Calculated band gap, density and lattice parameter a for crystals of space group P6_3/mmc that contain sulfur

The table below lists the band gap, density and lattice parameter a of 8 crystals of space group P6_3/mmc that contain sulfur, as calculated with LDA in CP2K 2026.2. The band gaps obtained with LDA should be read with the understanding that they are usually smaller than measured ones. With LDA, volumes tend to be slightly smaller than measured, which makes the densities slightly too high.

| crystal | band gap (eV) | density (g/cm³) | a (Å) |
|---|---|---|---|
| PbS | 1.1 | 6.63 | 4.8682 |
| MgS2 | 0.8 | 2.43 | 3.9288 |
| CuS | 0.0 | 4.97 | 3.7130 |
| ScTlS2 | 0.6 | 6.05 | 3.6843 |
| AlTlS2 | 0.0 | 6.23 | 3.5228 |
| GeS2 | 0.0 | 4.35 | 3.3970 |
| Zr2CS | 0.0 | 6.40 | 3.3625 |
| TiS2 | 0.0 | 3.52 | 3.2732 |

The lattice parameter a ranges from 3.2732 Å for TiS2 to 4.8682 Å for PbS. As the band gap increases, the lattice parameter a mostly increases too. ScTlS2 and CuS form an exception: with band gap values of 0.6 eV and 0.0 eV, the lattice parameter a of ScTlS2 (3.6843 Å) is smaller than that of CuS (3.7130 Å).